**Calculated band gap, surface energy and work function of films that contain mercury**

Using PBE as implemented in VASP, the band gap, surface energy and work function were computed for 11 films that contain mercury. The table summarizes these values.

```
crystal,crystal structure,film,band gap (eV),surface energy (J/m²),work function (eV)
SrHg(110),CsCl type,11.4 Å,0.0,0.491,2.85
LaHg(110),CsCl type,13.8 Å,0.0,0.673,3.14
Zr4CuHg(101),P4/mmm,12.4 Å,0.0,1.669,3.34
PrHg2(11-20),P6/mmm,5.1 Å,0.0,0.718,3.64
CdHg(11-20),R-3m,7.1 Å,0.0,0.298,4.09
InHg3(100),Pmmn,8.5 Å,0.0,0.176,4.10
GaHg2PtPb2(11-20),R-3m,9.5 Å,0.0,0.402,4.13
TiCo2Hg(110),Heusler,4.3 Å,0.0,1.379,4.34
Hg2As3I(001),C2/c,16.6 Å,0.0,0.419,4.38
Au9HgSn2(100),C2,4.4 Å,0.0,0.607,4.66
FeHgPt2(110),P4/mmm,6.1 Å,0.0,1.271,4.85
```

Of all the entries, InHg3(100) shows the lowest surface energy and Zr4CuHg(101) the highest, with values of 0.176 J/m² and 1.669 J/m² respectively. Sorting the crystals by surface energy reveals no consistent pattern in their work function.